For 7 crystals that contain manganese, the table gives the net spin moments per atom as calculated with rSCAN in Quantum ESPRESSO 7.5. Structures were not relaxed with the method used here but earlier, with PBE. Unlike the other columns, the mean atomic mass is not calculated but taken from the formula.

\begin{tabular}{lrr}
\hline
crystal & mean atomic mass (u) & net moment per atom (μB) \\
\hline
Ba3CaMn4O12 (P-3m1) & 43.2 & 0.600 \\
Ba3SrMn4O12 (P-3m1) & 45.6 & 0.600 \\
MnFeNi2 (Pmmm) & 57.0 & 2.062 \\
MnZn (CsCl type) & 60.2 & 0.000 \\
Mn2Pt (Immm) & 101.7 & 2.862 \\
MnFePt2 (Pmmm) & 125.2 & 2.077 \\
MnHg (CsCl type) & 127.8 & 0.000 \\
\hline
\end{tabular}

In this table, no clear link between the mean atomic mass and the net spin moment per atom can be seen.